# On the band gap and mean nearest-neighbour distance of crystals that contain oxygen

The table below lists the band gap and mean nearest-neighbour distance of 8 crystals that contain oxygen, which I calculated with PBEsol in the unnamed code. I have included the mean atomic mass, but it was not calculated in the same sense as the other columns. It comes from the formula alone.

\begin{tabular}{lrrrr}
\hline
crystal & structure & band gap (eV) & mean atomic mass (u) & mean nearest-neighbour distance (Å) \\
\hline
Si3CO8 & P1 & 5.803 & 18.7 & 1.5197 \\
Na3PO4 & Pnma & 3.874 & 20.5 & 1.8090 \\
LaLuSc2O6 & R32 & 3.758 & 50.0 & 2.1026 \\
YVO4 & I4\_1/amd & 2.926 & 34.0 & 1.8037 \\
Ti2FeRuO6 & R3 & 0.568 & 34.9 & 1.9342 \\
Sr2TiTaO6 & P4/mmm & 0.000 & 50.0 & 2.1232 \\
Zr2HfWO8 & P-4m2 & 0.000 & 56.1 & 2.0844 \\
PrSmO3 & P2/m & 0.000 & 67.9 & 2.3113 \\
\hline
\end{tabular}

As a rough rule, the larger the band gap, the lower the mean atomic mass, with some exceptions. Compare LaLuSc2O6 and Ti2FeRuO6. The band gap is 3.758 eV for LaLuSc2O6 and 0.568 eV for Ti2FeRuO6, the mean atomic mass 50.0 u and 34.9 u. Here the crystal with the larger band gap has the higher mean atomic mass, contrary to the trend.

With PBEsol, calculated band gaps tend to come out smaller than measured ones.